## Computed ionisation energy and minimum direct gap, films with (11-20) faces

This table holds the ionisation energy and minimum direct gap of 11 films with (11-20) faces, calculated with r2SCAN in the unnamed plane-wave code.

| crystal | crystal structure | film | ionisation energy (eV) | minimum direct gap (eV) |
|---|---|---|---|---|
| Hf2CN4(11-20) | P-3m1 | 5.3 Å | 5.0 | 2.20 |
| KBiS2(11-20) | R-3m | 10.2 Å | 4.5 | 1.44 |
| Al3InBAs5(11-20) | R3m | 7.9 Å | 5.3 | 1.40 |
| Hg3TeS2(11-20) | P3m1 | 6.6 Å | 5.5 | 1.05 |
| KClO3(11-20) | R3m | 11.4 Å | 6.7 | 5.81 |
| MgCdTe2(11-20) | P3m1 | 9.1 Å | 5.9 | 2.55 |
| Ga2PN(11-20) | P3m1 | 5.3 Å | 5.6 | 1.57 |
| MgZn4S5(11-20) | R3m | 3.9 Å | 6.5 | 3.56 |
| BN(11-20) | wurtzite | 12.8 Å | 6.9 | 4.90 |
| AlInSbN(11-20) | P3m1 | 7.7 Å | 4.8 | 0.27 |
| MgO(11-20) | wurtzite | 6.6 Å | 5.9 | 3.71 |

As a rule in this table, a higher ionisation energy goes together with a larger minimum direct gap. Hg3TeS2(11-20) and Hf2CN4(11-20) go against this. Hg3TeS2(11-20) has the higher ionisation energy of the two, 5.5 eV compared with 5.0 eV, but its minimum direct gap, 1.05 eV, is smaller than the 2.20 eV of Hf2CN4(11-20).